For 13 films with (110) faces, the table gives surface energy and mean nearest-neighbour distance as calculated with PET-OMat-S in UPET 0.3.1.

| crystal | crystal structure | film | surface energy (J/m²) | mean nearest-neighbour distance (Å) |
|---|---|---|---|---|
| TaC(110) | zinc blende | 5.0 Å | 1.95 | 2.0319 |
| CrAlCo2(110) | Heusler | 4.0 Å | 2.21 | 2.3271 |
| VMn(110) | CsCl type | 10.1 Å | 2.95 | 2.4494 |
| Fe(110) | bcc | 9.9 Å | 2.58 | 2.4547 |
| Al2Ru(110) | antifluorite | 6.1 Å | 1.37 | 2.4775 |
| FeNi(110) | P4/mmm | 8.7 Å | 2.48 | 2.4806 |
| Li3As(110) | Fm-3m | 6.5 Å | 0.69 | 2.5297 |
| AlAs(110) | rock salt | 13.0 Å | 0.67 | 2.5741 |
| WMoSi2Ge2(110) | C2/m | 6.1 Å | 1.72 | 2.5798 |
| CoPt(110) | P4/mmm | 5.6 Å | 2.21 | 2.6235 |
| CdSe(110) | zinc blende | 8.6 Å | 0.26 | 2.6323 |
| MgZnTe2(110) | I-42d | 11.1 Å | 0.27 | 2.6777 |
| KCl(110) | CsCl type | 10.8 Å | 0.18 | 3.2804 |

The mean nearest-neighbour distance is largest for KCl(110) (3.2804 Å) and smallest for TaC(110) (2.0319 Å). The mean nearest-neighbour distance and the surface energy tend to move in opposite directions: a crystal whose mean nearest-neighbour distance is larger usually has a lower surface energy. Against the trend, the surface energy of CoPt(110) (2.21 J/m²) is higher than that of Al2Ru(110) (1.37 J/m²), even though the mean nearest-neighbour distance of CoPt(110) is larger, 2.6235 Å against 2.4775 Å. A clear contrast appears between Al2Ru(110) and FeNi(110): nearly equal in mean nearest-neighbour distance (2.4775 Å, 2.4806 Å), they differ in surface energy (1.37 J/m², 2.48 J/m²).